Calculations with SevenNet-0 in SevenNet were performed for 11 crystals that contain nitrogen, and the resulting elastic constant C11, bulk modulus and elastic constant C44 are collected in the table below.

| crystal | C11 (GPa) | bulk modulus (GPa) | C44 (GPa) |
|---|---|---|---|
| Zr3CN2 (P-3m1) | 381.77 | 236.9 | 125.56 |
| HfTi3CN3 (P4mm) | 484.12 | 280.9 | 103.70 |
| AlN (wurtzite) | 343.04 | 193.9 | 98.57 |
| Zr3CrN4 (Pm-3m) | 527.93 | 282.7 | 81.43 |
| Zr2MoN3 (P-3m1) | 305.59 | 265.8 | 74.35 |
| Zr3Ge3N8 (R-3m) | 323.76 | 218.1 | 69.44 |
| ZrTiCrN3 (I4mm) | 431.05 | 262.6 | 63.11 |
| Ta2VCN2 (P3m1) | 422.70 | 273.2 | 50.46 |
| ScAlIn2N4 (P3m1) | 214.68 | 138.3 | 45.31 |
| InBN2 (P-4m2) | 293.86 | 171.4 | 39.94 |
| Ta4N (Pm-3m) | 334.89 | 195.8 | 15.10 |

The elastic constant C11 ranges from 214.68 GPa for ScAlIn2N4 to 527.93 GPa for Zr3CrN4. For most entries, a higher bulk modulus is accompanied by a higher elastic constant C11. This does not hold for Zr2MoN3 and AlN. The bulk modulus of Zr2MoN3 is higher (265.8 GPa against 193.9 GPa), but its elastic constant C11 is lower (305.59 GPa against 343.04 GPa). For the 3 crystals that contain carbon, the mean elastic constant C11 is 429.53 GPa. For the remaining crystals it is 346.85 GPa. Zr2MoN3 (bulk modulus 265.8 GPa, elastic constant C11 305.59 GPa) and ZrTiCrN3 (bulk modulus 262.6 GPa, elastic constant C11 431.05 GPa) agree closely in the first property but not in the second. It cannot be concluded from these calculations that all of the crystals listed can be made, since some exist only on paper.